**Computed ionisation energy, electron affinity and band gap for single layers**

Listed below are 13 single layers with their ionisation energy, electron affinity and band gap, all calculated with LDA using ABINIT.

| crystal | ionisation energy (eV) | electron affinity (eV) | band gap (eV) |
|---|---|---|---|
| SnSe | 4.8 | 3.7 | 1.02 |
| SnS | 4.8 | 3.8 | 1.08 |
| BP | 5.3 | 4.5 | 0.81 |
| SnO | 5.8 | 2.8 | 2.98 |
| WS2 | 5.9 | 3.9 | 1.99 |
| NbReW2S8 | 6.1 | 4.3 | 1.76 |
| BN | 6.1 | 1.5 | 4.64 |
| MoS2 | 6.2 | 4.3 | 1.86 |
| HfS2 | 6.4 | 5.4 | 1.01 |
| GaS | 6.4 | 4.0 | 2.48 |
| SnS2 | 6.9 | 5.4 | 1.45 |
| PtO2 | 7.0 | 5.4 | 1.68 |
| SnO2 | 8.7 | 5.9 | 2.82 |

As a tendency, the ionisation energy increases with the electron affinity. The tendency does not hold for BP and BN. Although BP has a larger electron affinity, 4.5 eV against 1.5 eV, its ionisation energy of 5.3 eV is lower than the 6.1 eV of BN. The tendency likewise fails for SnS and SnO. With 3.8 eV, SnS exceeds SnO (2.8 eV) in electron affinity, yet the ionisation energy of SnS (4.8 eV) is lower than that of SnO (5.8 eV). The largest electron affinity in the table belongs to SnO2, at 5.9 eV, and the smallest to BN, at 1.5 eV.